Electron affinity, minimum direct gap and ionisation energy in a set of films with (110) faces

Below are the electron affinity, minimum direct gap and ionisation energy of 12 films with (110) faces. We calculated them with LDA, using VASP 6.6.1. Structural relaxation was done first, with PBEsol, not with the method used for the values here.

```
crystal            crystal structure                     film  electron affinity (eV)  minimum direct gap (eV)  ionisation energy (eV)
InN(110)                 zinc blende                   10.6 Å                     5.1                      0.4                    5.54
TiC(110)                 zinc blende                    6.7 Å                     3.7                      0.5                    4.04
NaPN2(110)                     I-42d                    7.0 Å                     2.6                      3.0                    5.49
PtSnS4(110)                     Imma                    5.1 Å                     5.5                      0.3                    5.83
InAs(110)                          –  13 Å, As at the surface                     4.6                      0.5                    5.03
Th5Si5Se4O16(110)                  –  13 Å, Se at the surface                     4.2                      1.5                    5.66
GeSe2(110)                     I-42d                   14.3 Å                     4.9                      1.3                    6.25
CdCN2(110)                     I-42d                   13.8 Å                     4.2                      2.5                    6.27
SrSe(110)                  rock salt                   19.7 Å                     2.7                      1.6                    4.35
CsF(110)                   rock salt                   12.6 Å                     1.0                      4.5                    5.50
Mg3ZnO4(110)                  P4/mmm                   10.6 Å                     2.7                      2.9                    5.12
ScN(110)                   rock salt                    9.5 Å                     3.4                      0.7                    3.65
```

Here minimum direct gap and electron affinity mostly move in opposite directions. A larger minimum direct gap usually comes with a smaller electron affinity. GeSe2(110) and TiC(110) break the pattern. With 1.3 eV against 0.5 eV, GeSe2(110) has the larger minimum direct gap. Its electron affinity of 4.9 eV is larger than the 3.7 eV of TiC(110). Likewise, compare CdCN2(110) with ScN(110). With 2.5 eV, CdCN2(110) has the larger minimum direct gap, while ScN(110) has 0.7 eV. Still, the electron affinity of CdCN2(110) is larger: 4.2 eV, whereas ScN(110) has 3.4 eV. The minimum direct gap ranges from 0.3 eV for PtSnS4(110) to 4.5 eV for CsF(110).